Using SIESTA 5.4.2, we computed the maximum atomic spin moments of 13 crystals that contain nickel at the vdW-DF level. The results are listed in the table. All calculations were performed on structures that had previously been relaxed with PBEsol. The mean atomic mass is included for reference and is fixed by the formula, independent of the calculations.

```
crystal      structure  max. spin moment of an atom (μB)  mean atomic mass (u)
MnFeCo3Ni3        Pmm2                               2.5                  58.0
InCoNi            P3m1                               1.0                  77.5
NiAgO2        P6_3/mmc                               0.7                  49.6
NiO               R-3m                               1.3                  37.3
MnFeNi3Pt3        Pmm2                               3.5                 109.0
FeCo2Ni3          P4mm                               2.5                  58.3
CoNi2        CdI2 type                               1.7                  58.8
AlNi7           I4/mmm                               0.5                  54.7
CoNi2PtMo4      P4/mmm                               0.7                  94.4
Co4NiAg2Pt      P4/mmm                               1.7                  88.2
NiCu             P-6m2                               0.6                  61.1
MnFe2Co4Ni5       Pmmm                               2.7                  58.0
ZnNi3O4           R-3m                               1.3                  38.2
```

We find no evident connection between the mean atomic mass and the maximum atomic spin moment for this set of crystals. The 4 crystals that contain iron have a mean maximum atomic spin moment of 2.8 μB, compared with 1.1 μB for the remaining crystals.